The table lists the band gaps of 8 crystals of three elements, calculated with BLYP+D3(BJ) in SIESTA. Before these calculations, the structures were relaxed with a different method, PBE. The mean atomic mass requires no calculation beyond the formula, so it is not a computed result.

| crystal | structure | band gap (eV) | mean atomic mass (u) |
|---|---|---|---|
| Ba2MgF6 | P-3m1 | 5.227 | 45.88 |
| Ba2MgCl6 | P-3m1 | 3.781 | 56.85 |
| Ba2MgBr6 | P-3m1 | 2.789 | 86.49 |
| MgSnO3 | R-3 | 2.543 | 38.20 |
| Al3Ga2P5 | I-4m2 | 1.807 | 37.53 |
| CuTe2Br | P2_1/c | 0.825 | 99.66 |
| AlGa2As3 | Imm2 | 0.622 | 65.20 |
| Zn2CdO3 | Cmc2_1 | 0.482 | 48.53 |

- Among these crystals, the band gap is largest for Ba2MgF6 and smallest for Zn2CdO3, at 5.227 eV and 0.482 eV respectively.
- There is no obvious connection here between the mean atomic mass and the band gap.
- The series Ba2MgF6 5.227 eV, Ba2MgCl6 3.781 eV, Ba2MgBr6 2.789 eV differs only in one element, taken from successive rows of the same group. The band gap falls with each step.